Calculated maximum atomic spin moments for crystals of space group Cmcm

Here we list maximum atomic spin moments for 8 crystals of space group Cmcm. The calculations used WC and were run in FLEUR MaX-R8.1. Before these calculations, all structures had been relaxed with PBEsol. Note on mean atomic mass: it is derived from the formula alone.

\begin{tabular}{lrr}
\hline
crystal & max. spin moment of an atom (μB) & mean atomic mass (u) \\
\hline
MnTe & 3.7 & 91.27 \\
MnCu2Sn & 3.2 & 75.19 \\
FeNi6Pt & 2.9 & 75.39 \\
Fe2CoPt & 2.7 & 91.43 \\
VSe & 2.0 & 64.96 \\
MnB & 1.6 & 32.87 \\
AlCoRu & 1.5 & 62.33 \\
TiCrB3 & 1.0 & 26.46 \\
\hline
\end{tabular}

Crystals with a higher mean atomic mass mostly have a larger maximum atomic spin moment as well. There are exceptions. Compare Fe2CoPt and MnCu2Sn. Fe2CoPt has the higher mean atomic mass, 91.43 u against 75.19 u. But its maximum atomic spin moment is smaller, 2.7 μB against 3.2 μB.